## Data for crystals of three elements: calculated effective hole mass and minimum direct gap

Listed here are 6 crystals of three elements with their effective hole mass and minimum direct gap. These are calculated values, obtained with WC in FLEUR, not measurements. Before these calculations, the structures had been relaxed with another method, rev-vdW-DF2. The mean atomic mass listed here follows from the formula alone and is not an output of the calculations.

```
crystal	structure	hole mass (mₑ)	mean atomic mass (u)	minimum direct gap (eV)
ZrPtS4	P2/m	0.56	69.1	0.781
Pb2SeS	Amm2	0.21	131.4	0.816
HfPtS4	P2/m	0.59	83.6	0.859
Sc4GeTe7	P-3m1	0.38	95.5	0.987
In2ICl	Amm2	0.31	98.0	1.169
Tl2ICl	Amm2	0.35	142.8	1.552
```

The minimum direct gap ranges from 0.781 eV for ZrPtS4 to 1.552 eV for Tl2ICl. Broadly, the minimum direct gap follows the mean atomic mass: a higher mean atomic mass mostly goes with a larger minimum direct gap. One exception is Pb2SeS. Its mean atomic mass is higher than that of Sc4GeTe7 (131.4 u against 95.5 u), yet its minimum direct gap is smaller (0.816 eV against 0.987 eV).